# Results for crystals of space group Pmmm: lattice parameter c, lattice parameter b, density and mean nearest-neighbour distance

The following table gives calculated values for 6 crystals of space group Pmmm: the lattice parameter c, lattice parameter b, density and mean nearest-neighbour distance, obtained with AM05 in Quantum ESPRESSO.

| crystal | c (Å) | b (Å) | density (g/cm³) | mean nearest-neighbour distance (Å) |
|---|---|---|---|---|
| TiPdSi2 | 3.9749 | 3.961 | 6.35 | 2.642 |
| TiPtSi2 | 4.1121 | 3.877 | 8.98 | 2.601 |
| KNaTaNbO6 | 5.6231 | 5.621 | 5.71 | 2.151 |
| Mg3ZnO4 | 5.9884 | 4.236 | 4.41 | 2.110 |
| Sc3AlN4 | 6.1657 | 4.416 | 4.30 | 2.156 |
| Sc2AlInN4 | 6.2783 | 4.464 | 5.49 | 2.152 |

With 6.2783 Å, the lattice parameter c of Sc2AlInN4 is the largest in the table. The lattice parameter c of TiPdSi2, 3.9749 Å, is the smallest. As a tendency, a higher density goes with a smaller lattice parameter c. A few crystals may depart from it. An exception can be seen in TiPtSi2 and TiPdSi2. With a density of 8.98 g/cm³ against 6.35 g/cm³, TiPtSi2 has the higher density, and still its lattice parameter c is larger: 4.1121 Å against 3.9749 Å for TiPdSi2.